### Results for crystals of four elements: volume per atom, Young's modulus and bulk modulus

Using UPET 0.3.1 at the PET-OMat-S level, I obtained the volume per atom, Young's modulus and bulk modulus of 14 crystals of four elements, as listed below.

```
crystal      structure  volume per atom (Å³)  Young's modulus (GPa)  bulk modulus (GPa)
MnFeNi5Pt         Pmmm                  11.9                    234              178.84
Ta4Nb3MoC6          Pm                  12.4                    310              263.66
TaNbAsN             Pc                  16.5                    123              129.63
Al6CoAg4Pt      P4/mmm                  15.5                     57              103.39
ZrTi2TaSi4          Pm                  15.7                    241              154.90
MgNiPd2O4         C2/m                  11.6                    167              126.03
AlGa2InS6           R3                  19.5                     69               79.53
SrZrPd2As2         R3m                  22.5                     63               72.13
Ce2AlCo2As        P4mm                  19.7                     50               57.67
HgGeB2C         Pmn2_1                  14.9                     96               83.84
HfTaSiGe        P2_1/m                  16.9                    145              146.77
AlCuAgPt          Pmmm                  14.7                    112              145.57
GaIn3Bi2Sb2         Cm                  36.7                     42               33.22
Mn3Zn2Co6Sb      P-3m1                  12.1                    216              161.37
```

In most cases, the crystal with the higher bulk modulus has the smaller volume per atom. The tendency does not hold for ZrTi2TaSi4 and MgNiPd2O4: although the bulk modulus of ZrTi2TaSi4 (154.90 GPa) is higher than that of MgNiPd2O4 (126.03 GPa), the volume per atom of ZrTi2TaSi4 (15.7 Å³) is larger than that of MgNiPd2O4 (11.6 Å³). In this table GaIn3Bi2Sb2 has the largest volume per atom, 36.7 Å³, and MgNiPd2O4 the smallest, 11.6 Å³.